Maximum shift of a host atom and outward shift of the neighbours across iron vacancies in crystals that contain iron

MACE 0.3.16 calculations with MACE-MPA-0 gave the maximum shift of a host atom and outward shift of the neighbours of the 13 iron vacancies in crystals that contain iron set out in the table.

```json
[
  {"crystal": "NbFeO4", "crystal structure": "P2/c", "defect": "Fe vacancy, cell of 23 atoms", "max. shift of a host atom (Å)": 0.198, "mean outward shift of neighbours (Å)": 0.170},
  {"crystal": "YHfFe4", "crystal structure": "F-43m", "defect": "Fe vacancy, cell of 23 atoms", "max. shift of a host atom (Å)": 0.137, "mean outward shift of neighbours (Å)": 0.058},
  {"crystal": "Fe6CoPt", "crystal structure": "R-3m", "defect": "Fe vacancy (next to 3 Co, 10 Fe and 1 Pt), cell of 31 atoms", "max. shift of a host atom (Å)": 0.077, "mean outward shift of neighbours (Å)": -0.011},
  {"crystal": "Fe6PdPt", "crystal structure": "P4/mmm", "defect": "Fe vacancy (next to 8 Fe and 4 Pd), cell of 31 atoms", "max. shift of a host atom (Å)": 0.055, "mean outward shift of neighbours (Å)": -0.013},
  {"crystal": "NbFeSb", "crystal structure": "half-Heusler", "defect": "Fe vacancy, cell of 23 atoms", "max. shift of a host atom (Å)": 0.028, "mean outward shift of neighbours (Å)": -0.017},
  {"crystal": "Fe2As", "crystal structure": "P4/nmm", "defect": "Fe vacancy (12-fold site), cell of 23 atoms", "max. shift of a host atom (Å)": 0.313, "mean outward shift of neighbours (Å)": -0.020},
  {"crystal": "Ga5Fe3Co8", "crystal structure": "R-3m", "defect": "Fe vacancy (site 1 of 2), cell of 47 atoms", "max. shift of a host atom (Å)": 0.045, "mean outward shift of neighbours (Å)": -0.027},
  {"crystal": "FeNiB2", "crystal structure": "Pmn2_1", "defect": "Fe vacancy, cell of 31 atoms", "max. shift of a host atom (Å)": 0.113, "mean outward shift of neighbours (Å)": -0.034},
  {"crystal": "ZrFe4P2", "crystal structure": "P4_2/mnm", "defect": "Fe vacancy, cell of 27 atoms", "max. shift of a host atom (Å)": 0.191, "mean outward shift of neighbours (Å)": -0.036},
  {"crystal": "FeB", "crystal structure": "Pnma", "defect": "Fe vacancy, cell of 31 atoms", "max. shift of a host atom (Å)": 0.081, "mean outward shift of neighbours (Å)": -0.039},
  {"crystal": "FeCo4", "crystal structure": "I4/mmm", "defect": "Fe vacancy, cell of 24 atoms", "max. shift of a host atom (Å)": 0.140, "mean outward shift of neighbours (Å)": -0.053},
  {"crystal": "Mn3Fe5", "crystal structure": "Im-3m", "defect": "Fe vacancy (next to 8 Fe), cell of 31 atoms", "max. shift of a host atom (Å)": 0.096, "mean outward shift of neighbours (Å)": -0.096},
  {"crystal": "CaFe2As2", "crystal structure": "I4/mmm", "defect": "Fe vacancy, cell of 24 atoms", "max. shift of a host atom (Å)": 0.103, "mean outward shift of neighbours (Å)": -0.102}
]
```

The maximum shift of a host atom is largest for the Fe vacancy in Fe2As (0.313 Å) and smallest for the Fe vacancy in NbFeSb (0.028 Å). No obvious pattern links the outward shift of the neighbours of these crystals to their maximum shift of a host atom.